# Crystals that contain oxygen: band gap and density

Here are the calculated band gap and density of 12 crystals that contain oxygen. Method: PBE, run in GPAW. Expect slightly low densities: PBE usually gives slightly larger volumes than measured.

```
crystal     structure  band gap (eV)  density (g/cm³)
Hf2SiSnO8        Immm           2.01            7.565
HfSn3O8          P2/m           1.45            7.277
Ba3ZrSn2O9       Cmmm           1.87            6.655
Ba2Ti3PbO9       P3m1           2.53            6.421
BaPtO2           R-3m           0.00            6.319
Ba2ScNbO6      P4/mmm           0.53            5.899
MgGeSn2O6          R3           1.93            5.657
Ca2TiSnO6        I4/m           3.01            4.665
TiWO5            I4mm           0.73            4.176
Ba2MgB6O12        R-3           5.24            3.672
SiGe3O8            P3           3.28            2.921
KCa4AsO3        P-6m2           1.27            2.423
```

The density and the band gap show no clear relation in this table. Ba2Ti3PbO9 and BaPtO2 have nearly the same density (6.421 g/cm³ and 6.319 g/cm³). Their band gap differs clearly: 2.53 eV against 0.00 eV.